**A table of mean nearest-neighbour distance, formation energy and density for crystals that contain titanium**

Let me start with what is in the table: 10 crystals that contain titanium and their mean nearest-neighbour distance, formation energy and density, each value from an unnamed-code calculation with PBEsol.

| crystal | mean nearest-neighbour distance (Å) | formation energy (eV/atom) | density (g/cm³) |
|---|---|---|---|
| MgTi2O5 (Cmcm) | 1.8850 | -3.077 | 3.7 |
| TiNbO4 (Cm) | 1.9041 | -2.835 | 4.5 |
| SrTiGa2O6 (P4/mmm) | 2.0265 | -1.971 | 5.7 |
| Ti2N (P-31m) | 2.0693 | -1.408 | 5.1 |
| ZrTiN2 (C2) | 2.1422 | -1.868 | 6.5 |
| Ba2TiPbO6 (P4/mmm) | 2.1728 | -2.456 | 7.4 |
| TiNbAl2Co8 (R3m) | 2.4305 | -0.250 | 7.8 |
| Ti2WSi6 (C222) | 2.5302 | -0.613 | 6.1 |
| Zr3TiPt4Si4 (Pm) | 2.5338 | -1.193 | 10.7 |
| TiSnS (P3m1) | 2.5480 | -0.769 | 5.8 |

- Nothing in the table has a density above that of Zr3TiPt4Si4, 10.7 g/cm³, or below that of MgTi2O5, 3.7 g/cm³.
- There's a trend here: go to a higher density and the mean nearest-neighbour distance tends to be larger too.
- One exception is Ba2TiPbO6 against TiSnS: Ba2TiPbO6 has the higher density (7.4 g/cm³ against 5.8 g/cm³), yet its mean nearest-neighbour distance is smaller, 2.1728 Å against 2.5480 Å.
- Now SrTiGa2O6 and TiSnS are almost equal in density, 5.7 g/cm³ and 5.8 g/cm³, yet their mean nearest-neighbour distance differs clearly, 2.0265 Å against 2.5480 Å.

Some of these crystals exist only on paper, and calculations of this kind cannot tell whether all of them can be made.